**Computed minimum direct gaps across a set of crystals of space group Pmmm that contain oxygen**

This table reports the minimum direct gaps of 6 crystals of space group Pmmm that contain oxygen, calculated with BLYP using SIESTA. Before these calculations, the structures had been relaxed with PBEsol. The column of mean atomic masses is derived from the formulas rather than computed.

```
crystal,minimum direct gap (eV),mean atomic mass (u)
BaZrHfPbO6,3.67,71.02
BaSrZrHfO6,3.50,59.07
BaCaZrHfO6,3.48,54.31
BaMgZrHfO6,2.20,52.73
HfSn3O8,1.43,55.22
SiSn3O8,0.95,42.68
```

At the upper end of the range of minimum direct gap lies BaZrHfPbO6 with 3.67 eV, and at the lower end SiSn3O8 with 0.95 eV. Crystals with a larger minimum direct gap tend to have a higher mean atomic mass as well. An exception is BaCaZrHfO6: its minimum direct gap (3.48 eV) is larger than that of HfSn3O8 (1.43 eV), yet its mean atomic mass, 54.31 u, is lower than that of HfSn3O8 (55.22 u). In BaMgZrHfO6 2.20 eV, BaCaZrHfO6 3.48 eV, BaSrZrHfO6 3.50 eV, only one element changes, moving down its group, and the minimum direct gap goes up with each step. These calculations do not establish that all of the crystals can be made, and some of them exist only on paper.